**Computed band gaps for crystals that contain gallium**

Using GPAW, rSCAN calculations were carried out for 13 crystals that contain gallium. The table holds their calculated band gaps. The crystal structures had been relaxed with PBEsol before these calculations. Mean atomic masses were taken from the chemical formulas, not from the calculations.

```
crystal       structure  mean atomic mass (u)  band gap (eV)
Ga3InAs3P            Pm                  72.5          0.630
ScGa2InO6            R3                  39.5          3.433
Al2GaInP4         P-42m                  45.3          1.910
GaPt3            I4/mcm                 163.7          0.000
GaP         zinc blende                  50.3          1.867
Sc2GaInO6         P-3m1                  37.0          2.679
LaZnGa            P-6m2                  91.3          0.000
Ga3In3AsP5           Cm                  65.3          1.043
Ga3In2N5             C2                  50.9          1.123
AlGaIn2Se6           Cm                  80.0          1.380
AlGa2As3           Imm2                  65.2          1.392
Al2Ga3BN6            Cm                  29.8          3.613
AlGaCu2Se4          I-4                  67.5          0.977
```

Crystals with a larger band gap mostly had a lower mean atomic mass. AlGaIn2Se6 and Ga3In3AsP5 went against this tendency. AlGaIn2Se6 had the larger band gap (1.380 eV against 1.043 eV), yet its mean atomic mass (80.0 u) was higher than that of Ga3In3AsP5 (65.3 u).